On the electronic permittivity, effective hole mass, density and maximum zone-centre phonon frequency without LO shift of crystals of space group P4mm

The table below lists the electronic permittivity, effective hole mass, density and maximum zone-centre phonon frequency without LO shift of 6 crystals of space group P4mm, as calculated with LDA in VASP.

```
crystal	electronic relative permittivity	hole mass (mₑ)	density (g/cm³)	max. phonon at Γ, no LO shift (cm⁻¹)
PbTiO3	7.622	0.4	8.38	624.1
ZrTiSn2O6	7.146	0.5	6.06	830.4
HfTiPb2O6	6.841	0.5	9.47	787.0
ZrTiPb2O6	6.831	0.5	8.27	793.8
ZrTiGe2O6	6.521	0.6	5.07	883.8
BaCaCl2F2	3.229	1.4	4.23	322.7
```

The effective hole mass ranged from 0.4 mₑ for PbTiO3 to 1.4 mₑ for BaCaCl2F2. On the whole, where the electronic permittivity was higher, the effective hole mass was smaller. A mean effective hole mass of 0.5 mₑ was found for the 3 crystals that contain lead, against 0.8 mₑ for the rest.